# Results on formation energy and volume per atom for crystals that contain germanium

For 7 crystals that contain germanium, formation energy and volume per atom were calculated with VASP 6.6.1 at the LDA level, and the results are collected below. With LDA, calculated volumes tend to be slightly too small, and densities accordingly slightly too high.

\begin{tabular}{lrrr}
\hline
crystal & structure & formation energy (eV/atom) & volume per atom (Å³) \\
\hline
GeSn6C5 & P3m1 & 0.7824 & 17.2 \\
SnGeSiC & Cm & 0.4282 & 17.8 \\
Si4Ge3Sn & Pmm2 & 0.0516 & 22.2 \\
CoNi3Ge8 & P4/mmm & -0.2451 & 14.6 \\
PrAlGe & I4\_1md & -0.5746 & 21.0 \\
PdPtSiGe & Pm & -0.5966 & 15.1 \\
Sc2GeS4 & I-4m2 & -1.5076 & 19.4 \\
\hline
\end{tabular}

No clear connection between formation energy and volume per atom appears in these results. At 22.2 Å³, the volume per atom of Si4Ge3Sn is the largest in the set, while CoNi3Ge8 comes lowest with 14.6 Å³.